For this table we took 13 crystals that contain boron and ran PBE+rVV10L calculations in VASP to get their density, mean nearest-neighbour distance and band gap. The mean atomic mass in the table was not a calculated result. It followed directly from the formula.

| crystal | structure | density (g/cm³) | mean nearest-neighbour distance (Å) | mean atomic mass (u) | band gap (eV) |
|---|---|---|---|---|---|
| LuB2 | P6/mmm | 9.784 | 2.12 | 65.53 | 0.00 |
| B2SbN | P-6m2 | 4.185 | 1.94 | 39.35 | 0.00 |
| MoB2 | P6/mmm | 7.411 | 1.97 | 39.19 | 0.00 |
| AlBAsN | R3m | 4.184 | 1.80 | 31.68 | 0.25 |
| B2AsN | P-6m2 | 3.308 | 1.76 | 27.64 | 0.00 |
| AlBP2 | P-4m2 | 2.602 | 2.12 | 24.93 | 0.63 |
| Ca3BN3 | P4/mmm | 2.807 | 1.90 | 24.72 | 0.47 |
| B2PN | P-6m2 | 2.163 | 1.69 | 16.65 | 0.00 |
| AlBN2 | P3m1 | 3.286 | 1.65 | 16.45 | 4.17 |
| AlBN2 | P-6m2 | 2.137 | 1.66 | 16.45 | 2.41 |
| BN | Fmm2 | 2.202 | 1.45 | 12.41 | 3.60 |
| BN | P-6m2 | 2.229 | 1.45 | 12.41 | 4.32 |
| BN | P6_3/mmc | 2.200 | 1.45 | 12.41 | 3.71 |

We saw mean nearest-neighbour distance follow mean atomic mass in the main, so that a higher mean atomic mass usually went with a larger mean nearest-neighbour distance. An exception we marked was B2SbN. Its mean atomic mass of 39.35 u was higher than the 24.93 u of AlBP2, but its mean nearest-neighbour distance of 1.94 Å came out smaller than the 2.12 Å of AlBP2.